Computed volume per atom, band gap on the k-point mesh and maximum atomic spin moment for crystals that contain oxygen

In a series of VASP calculations with PBE+U, the volume per atom, band gap on the k-point mesh and maximum atomic spin moment were determined for 15 crystals that contain oxygen, and the table summarizes the outcome. A gap below 0.1 eV counts as zero.

```
crystal       structure  volume per atom (Å³)  gap on the k-point mesh (eV)  max. spin moment of an atom (μB)
Nb2CrO7              Cm                 13.71                          0.66                               2.8
K2CaV4O12        P4/mmm                 17.83                          2.58                               0.0
Ca4ZrMn3O12        Amm2                 11.76                          0.00                               3.2
V3Sb2O8          P2_1/c                 15.42                          0.97                               2.6
Co2Te3O8           C2/c                 15.17                          2.92                               2.7
FeCo3Si2O8         Imma                 10.20                          2.01                               3.7
MnPb2O3F         P4/nmm                 14.96                          0.00                               3.9
MnAu4WO6            P-1                 16.95                          0.00                               3.2
Lu2Fe2O5           Pbam                 11.83                          1.80                               3.7
CrAg2OF4         Cmc2_1                 15.25                          0.00                               2.6
Cs2RbVO3         P2_1/c                 24.10                          0.88                               1.8
Mn3Al2Ge4O14       P321                 11.57                          1.80                               4.7
Ba3V2NiO9      P6_3/mmc                 13.35                          1.94                               1.8
CsVSe2O8           P321                 18.92                          1.89                               1.9
Sr3Li2V4O13      I4/mmm                 11.20                          0.00                               0.9
```

Comparing the band gap on the k-point mesh with the maximum atomic spin moment, we find no consistent pattern in these data. If only the 4 crystals that contain manganese are considered, the average band gap on the k-point mesh is 0.45 eV, whereas the other crystals give an average of 1.42 eV.